## Films that contain germanium: density of states near the Fermi level and work function

Below are 10 films that contain germanium. For each one, the table shows the density of states near the Fermi level and work function that come out of our AM05 calculations in SIESTA. The geometry comes from another method: we relax each crystal structure with PBE before computing anything else.

```
crystal          crystal structure             film  DOS within 0.2 eV of the Fermi level (states/eV per atom)  work function (eV)
NiPtSiGe(100)                 P2_1           14.6 Å                                                        0.4               4.599
NiSiGe(110)           half-Heusler            7.9 Å                                                        0.3               4.567
NiPdSiGe(100)               Pmn2_1            3.4 Å                                                        0.5               4.555
HfTiSi2Ge2(110)               F222            4.4 Å                                                        0.6               4.422
Ni2SiGe(100)                Pmn2_1            8.5 Å                                                        0.5               4.419
GePb(110)              zinc blende           18.2 Å                                                        0.2               4.130
Ge2Sn(10-11)                 P-3m1  7.0 Å, H-capped                                                        0.0               4.100
CoNiSiGe(010)               Pmc2_1           17.7 Å                                                        0.4               3.971
TiSiGe(110)                   F222            8.5 Å                                                        0.6               3.762
Y2AlGe2Sn(100)                C2/m            5.2 Å                                                        0.4               2.697
```

Among these crystals, 7 contain silicon. Their density of states near the Fermi level averages 0.5 states/eV per atom, compared with 0.2 states/eV per atom for the others. If we plot density of states near the Fermi level against work function for these crystals, we get no clear pattern.